Crystals of space group P4/nmm: density, maximum zone-centre phonon frequency without LO shift and volume per atom

For each of 9 crystals of space group P4/nmm, the table gives the density, maximum zone-centre phonon frequency without LO shift and volume per atom as calculated with SevenNet-l3i5 in SevenNet.

```
crystal     density (g/cm³)  max. phonon at Γ, no LO shift (cm⁻¹)  volume per atom (Å³)
ThAsSe                  8.7                                176.87                  24.5
TiPdGe                  7.6                                248.65                  16.4
AlFe2Co4Si              7.4                                314.24                  11.4
TiCu                    6.4                                287.99                  14.4
NaAlPb                  5.3                                184.34                  27.1
KZn2Ga2                 4.5                                137.17                  22.6
LiAl2Cu2                3.9                                367.12                  15.8
TiBrCl                  3.9                                227.80                  23.2
NaMgSb                  3.4                                221.35                  27.8
```

Where the maximum zone-centre phonon frequency without LO shift is higher, the volume per atom is generally smaller. NaMgSb is an exception: its maximum zone-centre phonon frequency without LO shift is higher than that of KZn2Ga2 (221.35 cm⁻¹ against 137.17 cm⁻¹), yet its volume per atom is larger (27.8 Å³ against 22.6 Å³). The largest volume per atom in the table belongs to NaMgSb, at 27.8 Å³, and the smallest to AlFe2Co4Si, at 11.4 Å³.